**Computed maximum zone-centre phonon frequency without LO shift, electronic permittivity, birefringence and mean nearest-neighbour distance for a set of crystals that contain chlorine**

Each of the 6 crystals that contain chlorine in the table has its maximum zone-centre phonon frequency without LO shift, electronic permittivity, birefringence and mean nearest-neighbour distance from a calculation with PBE, run in VASP 6.6.1.

| crystal | max. phonon at Γ, no LO shift (cm⁻¹) | electronic relative permittivity | birefringence, extraordinary less ordinary index | mean nearest-neighbour distance (Å) |
|---|---|---|---|---|
| ZnCl2 (rutile) | 285 | 3.7 | 0.07 | 2.4022 |
| Rb2TiCl6 (Fm-3m) | 316 | 3.1 | 0.00 | 2.6423 |
| LiCl (rock salt) | 172 | 3.0 | 0.00 | 2.5718 |
| Cs3BrCl2 (P-3m1) | 94 | 2.8 | 0.00 | 3.6546 |
| Na4BrCl3 (I4/mmm) | 182 | 2.6 | 0.00 | 2.8513 |
| K4NaCl5 (I4/m) | 160 | 2.3 | 0.00 | 3.0180 |

As a rule, though not without exceptions, a larger mean nearest-neighbour distance goes with a lower electronic permittivity in this table. Rb2TiCl6 and LiCl go against the tendency. With 2.6423 Å against 2.5718 Å, the mean nearest-neighbour distance of Rb2TiCl6 is larger, while its electronic permittivity, 3.1, is higher than that of LiCl, 3.0. Of all entries, Cs3BrCl2 shows the largest mean nearest-neighbour distance and ZnCl2 the smallest mean nearest-neighbour distance.